The following table gives calculated values for the band gaps of 6 crystals of space group R3m that contain phosphorus. The calculations were carried out in SIESTA 5.4.2 with optB88-vdW. Before these calculations were made, the structures were relaxed with PBE. We should point out that the mean atomic mass is simply obtained from the formula and was not calculated.

| crystal | mean atomic mass (u) | band gap (eV) |
|---|---|---|
| LuAuPF | 105 | 0.0 |
| LuCuPF | 72 | 0.2 |
| LuAgPF | 83 | 0.4 |
| Al5Sb2P3 | 47 | 0.5 |
| Ga3InP4 | 56 | 0.9 |
| Al2Ga3P5 | 42 | 1.7 |

Among these crystals, the band gap is largest for Al2Ga3P5 and smallest for LuAuPF, with values of 1.7 eV and 0.0 eV respectively. Broadly speaking, the mean atomic mass decreases as the band gap increases in this set, so that a larger band gap generally means a lower mean atomic mass. Not every crystal fits this picture. For LuAgPF the band gap is 0.4 eV, which is larger than the 0.2 eV of LuCuPF, but for LuCuPF the mean atomic mass is 72 u, and that of LuAgPF, 83 u, is higher.